For 13 crystals of four elements, we calculated the entropy at 298 K, transverse speed of sound, Grüneisen parameter and linear thermal expansion coefficient at 300 K with PET-OMAD-S in UPET, and the results are gathered in the table below.

```
crystal     structure  entropy at 298 K (J/(K·mol of atoms))  transverse speed of sound (km/s)  Grüneisen parameter at 300 K  linear thermal expansion at 300 K (×10⁻⁶/K)
Li2GaInTe4        I-4                                   39.8                             1.571                         0.785                                        12.39
Sr2CaBiN       P4/mmm                                   38.4                             2.665                         1.777                                        18.61
Mg2AgPdSb2      P-4m2                                   37.3                             1.988                         1.782                                        15.99
ZnAlInSe4         I-4                                   36.7                             2.066                         0.748                                        10.62
YScNi2Bi2       P-4m2                                   36.1                             2.461                         1.651                                        11.93
BaCuSF         P4/nmm                                   35.9                             2.330                         1.718                                        19.02
Sr3CaBr2N2         Pm                                   34.2                             2.650                         1.662                                        19.00
K2Li2SeS         Imma                                   32.1                             2.554                         1.319                                        28.45
BaGaGeH          P3m1                                   31.8                             2.324                         1.647                                        19.82
Ba2HfTiO6       Fm-3m                                   24.0                             3.739                         1.815                                         9.43
Li2Al2SiGe      P-4m2                                   22.9                             4.205                         1.187                                        13.42
Li4Zn4PN3       P-43m                                   20.9                             3.861                         1.849                                        18.62
Y2ScAlN4         R-3m                                   18.2                             4.494                         2.188                                        10.80
```

Y2ScAlN4 has the highest transverse speed of sound of the table, 4.494 km/s. At the other end is Li2GaInTe4, with 1.571 km/s. Crystals with a higher entropy at 298 K mostly have a lower transverse speed of sound, although this is a tendency rather than a strict rule. Compare Sr2CaBiN with BaGaGeH. Although the entropy at 298 K of Sr2CaBiN (38.4 J/(K·mol of atoms)) is higher than that of BaGaGeH (31.8 J/(K·mol of atoms)), the transverse speed of sound of Sr2CaBiN (2.665 km/s) is higher than that of BaGaGeH (2.324 km/s). Averaged over the 3 crystals that contain aluminium, the transverse speed of sound is 3.588 km/s, compared with 2.614 km/s for the remaining crystals.